We compute the bulk modulus, Young's modulus and mean nearest-neighbour distance of 7 crystals that contain lead with revPBE+D3(BJ), using CP2K, and collect the results in the table.

| crystal | bulk modulus (GPa) | Young's modulus (GPa) | mean nearest-neighbour distance (Å) |
|---|---|---|---|
| Si3Ge2PbC2 (P3m1) | 82.54 | 124 | 2.07 |
| KPbBr3 (cubic perovskite) | 21.10 | 23 | 3.20 |
| TlPbBr3 (cubic perovskite) | 22.94 | 23 | 3.17 |
| RbPbBr3 (cubic perovskite) | 20.60 | 24 | 3.21 |
| Ba2CaPbO (P4/mmm) | 39.46 | 68 | 2.83 |
| CsPbBr3 (cubic perovskite) | 20.09 | 25 | 3.23 |
| BaCa2PbO (P4/mmm) | 45.45 | 81 | 2.74 |

Reversing the order by mean nearest-neighbour distance reproduces the order by bulk modulus exactly. The mean nearest-neighbour distance reaches its maximum for CsPbBr3 (3.23 Å) and its minimum for Si3Ge2PbC2 (2.07 Å).